# A look at change in volume per atom, maximum atomic spin moment and maximum gap near the Fermi level in point defects in crystals that contain nitrogen

For 8 point defects in crystals that contain nitrogen, the change in volume per atom, maximum atomic spin moment and maximum gap near the Fermi level shown below come from calculations with PBEsol, run in the unnamed code.

```
crystal  crystal structure                      defect  change in volume (%)  max. spin moment of an atom (μB)  max. gap near the Fermi level (eV)
Si3N4                I-43d                    8.33% Al                   1.5                              0.06                               3.859
MgCN2                 R-3m  Ag-doped, cell of 64 atoms                   1.0                              0.27                               3.077
LiGe2N3             Cmc2_1  Sb-doped, cell of 36 atoms                   2.9                              0.17                               1.928
GaN            zinc blende  Ag-doped, cell of 32 atoms                   1.8                              0.37                               0.992
ScAl2N3             P6_3mc  Fe-doped, cell of 36 atoms                  -1.5                              3.22                               0.928
AlN            zinc blende  Ni-doped, cell of 54 atoms                   0.1                              1.57                               1.439
AgCSN                 C2/c  Bi-doped, cell of 32 atoms                   3.7                              0.11                               1.467
Hf3N2O3               Cmcm  Nb-doped, cell of 32 atoms                  -0.4                              0.39                               2.585
```

By and large, the larger the maximum atomic spin moment, the smaller the maximum gap near the Fermi level. Not every pair fits. With a maximum atomic spin moment of 0.27 μB, Ag-doped MgCN2 is ahead of Bi-doped AgCSN at 0.11 μB, but its maximum gap near the Fermi level of 3.077 eV is larger than the 1.467 eV of Bi-doped AgCSN. Si3N4 with 8.33% Al tops the list for maximum gap near the Fermi level with 3.859 eV, while Fe-doped ScAl2N3 comes last with 0.928 eV.